# Results for oxygen vacancies: outward shift of the neighbours and maximum shift of a host atom

The table lists the outward shift of the neighbours and maximum shift of a host atom of 10 oxygen vacancies, calculated with SevenNet-0 in SevenNet.

```
crystal,crystal structure,defect,mean outward shift of neighbours (Å),max. shift of a host atom (Å)
MgZnO2,Cm,"O vacancy (next to 1 Mg and 3 Zn), +3% biaxial strain in the (11-20) plane, cell of 31 atoms",-0.01,0.756
ScGa3O6,P-3m1,"O vacancy (next to 4 Ga), cell of 29 atoms",0.02,0.663
Si2GeO6,C2,"O vacancy (site 1 of 3), cell of 35 atoms",-0.28,0.415
BaSrTi2O6,I4mm,"O vacancy (6-fold site), cell of 39 atoms",0.37,0.371
Al4Bi2O9,Pbam,"O vacancy (site 1 of 4), cell of 29 atoms",0.12,0.262
Ti2O3,R-3c,"O vacancy, cell of 39 atoms",-0.13,0.229
RbClO3,R3m,"O vacancy, cell of 34 atoms",0.07,0.218
BeO,wurtzite,"O vacancy, cell of 35 atoms",-0.15,0.177
CdNiO2,R-3m,"O vacancy, cell of 31 atoms",-0.03,0.118
ZrO2,Pca2_1,"O vacancy (4-fold site), cell of 23 atoms",0.02,0.112
```

The outward shift of the neighbours and the maximum shift of a host atom vary here without an evident connection. The maximum shift of a host atom ranges from 0.112 Å for the O vacancy in ZrO2 to 0.756 Å for the O vacancy in MgZnO2.